# Crystals of space group R3 compared by effective hole mass and density

Calculations with r2SCAN, run in the unnamed plane-wave code, supplied the effective hole mass and density of the 9 crystals of space group R3 collected in the table below.

| crystal | hole mass (mₑ) | density (g/cm³) |
|---|---|---|
| Fe8Si7Ge | 3.603 | 6.9 |
| Li2TaNbSe6 | 2.526 | 5.7 |
| LiTa2HO6 | 1.903 | 8.0 |
| YGaIn2O6 | 1.871 | 6.6 |
| AlGa2InO6 | 1.702 | 6.2 |
| LiSn2BiO6 | 1.698 | 7.3 |
| AlGaO3 | 1.679 | 5.1 |
| Sc2AlN3 | 0.539 | 3.5 |
| Si13C | 0.292 | 2.4 |

Si13C has the lowest density in the table (2.4 g/cm³), and LiTa2HO6 the highest (8.0 g/cm³). As a rule, crystals with a higher density here also have a larger effective hole mass, though the pattern is not without exceptions. The comparison between LiSn2BiO6 and Li2TaNbSe6 breaks the pattern. The density is 7.3 g/cm³ for LiSn2BiO6 and 5.7 g/cm³ for Li2TaNbSe6, but the effective hole mass of LiSn2BiO6, 1.698 mₑ, is smaller than the 2.526 mₑ found for Li2TaNbSe6.

These calculations say nothing about whether each crystal can be made in practice, and a few of them have so far existed only on paper.